## Table of band gap and ionisation energy for films that contain fluorine

For this table I ran ABINIT with PBE on 16 films that contain fluorine and took their band gap and ionisation energy from the output.

```
crystal          crystal structure                     film  band gap (eV)  ionisation energy (eV)
BaSnF6(11-20)                  R-3                    7.6 Å          5.272                     9.3
KAlF4(100)                       –    7 Å, F at the surface          6.374                     9.1
Sr3Cl2F4(111)                    –  10 Å, Cl at the surface          5.389                     8.6
CaMgF4(010)                   Cmmm                   14.3 Å          5.789                     8.3
KAlClF3(100)                     –   7 Å, Cl at the surface          5.115                     7.8
SrF2(111)                        –   10 Å, F at the surface          6.298                     7.7
PbF2(111)                 fluorite                    6.9 Å          4.503                     6.6
KNa2F3(001)                      –   8 Å, Na at the surface          4.722                     6.6
KF(001)                  rock salt                   10.8 Å          5.149                     6.0
LiAgF2(100)                 Pmn2_1                    7.8 Å          1.271                     6.0
RbF(001)                 rock salt                   17.2 Å          4.849                     5.7
KCaCO3F(11-20)               P-6m2                    5.2 Å          3.856                     5.6
Sr3H2F4(111)                     –   10 Å, H at the surface          4.371                     5.6
Cs2CdF4(001)                I4/mmm                    7.4 Å          4.039                     5.5
Rb2KF3(001)                      –   8 Å, Rb at the surface          4.686                     5.4
BaCeO2F2(11-20)                R3m                    4.1 Å          2.130                     5.2
```

BaSnF6(11-20) comes out on top in ionisation energy at 9.3 eV, while BaCeO2F2(11-20) sits at the bottom with 5.2 eV. Where the ionisation energy is higher, the band gap is mostly larger as well. I'd point out LiAgF2(100) and Rb2KF3(001) as a counterexample. LiAgF2(100) has an ionisation energy of 6.0 eV and Rb2KF3(001) one of 5.4 eV, while their band gaps are 1.271 eV and 4.686 eV, so the band gap of LiAgF2(100) is smaller.